**Density, elastic constant C13 and longitudinal speed of sound of crystals of four elements**

All entries are calculated values: the density, elastic constant C13 and longitudinal speed of sound of 18 crystals of four elements, computed with SevenNet-l3i5 using SevenNet.

| crystal | density (g/cm³) | C13 (GPa) | longitudinal speed of sound (km/s) |
|---|---|---|---|
| AlCdSbSe (R3m) | 4.70 | 28 | 3.68 |
| CdHg4Te4Se (I-4) | 7.01 | 31 | 2.70 |
| Ga2InAs2P (P3m1) | 4.90 | 33 | 4.44 |
| MgCd2Hg3S6 (P3m1) | 5.52 | 35 | 3.56 |
| Mg2GeSnSe6 (R3) | 4.87 | 36 | 3.87 |
| Al4GaBi3O12 (R3) | 7.58 | 63 | 5.73 |
| CaZrNi2Sb2 (R3m) | 6.59 | 66 | 4.46 |
| InAg9SnSb (P4mm) | 9.38 | 68 | 3.11 |
| BaSrHf2O6 (P4/mmm) | 7.75 | 79 | 6.11 |
| Sr2HfRuO6 (P4/mmm) | 6.85 | 95 | 6.42 |
| LaAlPbO4 (I4mm) | 7.77 | 113 | 5.09 |
| Ti3Nb3Si2C4 (P3m1) | 5.76 | 136 | 7.49 |
| Zr2HfNbN4 (I-4m2) | 8.97 | 149 | 6.75 |
| ZrHfCO (P3m1) | 9.69 | 150 | 5.49 |
| Nb3AlPtMo3 (R3) | 9.86 | 168 | 5.52 |
| TiMo3CN3 (P3m1) | 7.89 | 171 | 7.51 |
| Zr2TiN2O (I4/mmm) | 6.61 | 178 | 7.39 |
| Zr3Hf2CN4 (R-3m) | 9.50 | 178 | 6.69 |

TiMo3CN3 and CdHg4Te4Se mark the two ends of the longitudinal speed of sound range, at 7.51 km/s and 2.70 km/s respectively. Longitudinal speed of sound and elastic constant C13 are positively correlated in this set: crystals whose longitudinal speed of sound is higher mostly have a higher elastic constant C13. Compared with InAg9SnSb, Ga2InAs2P combines a higher longitudinal speed of sound (4.44 km/s versus 3.11 km/s) with a lower elastic constant C13 (33 GPa versus 68 GPa), contrary to the tendency stated above. Sr2HfRuO6 and ZrHfCO form another such case. With 6.42 km/s, Sr2HfRuO6 has a higher longitudinal speed of sound than ZrHfCO with 5.49 km/s, but its elastic constant C13 is lower, at 95 GPa against 150 GPa. The mean longitudinal speed of sound is 7.46 km/s for the 3 crystals that contain titanium and 4.91 km/s for all other crystals in the table.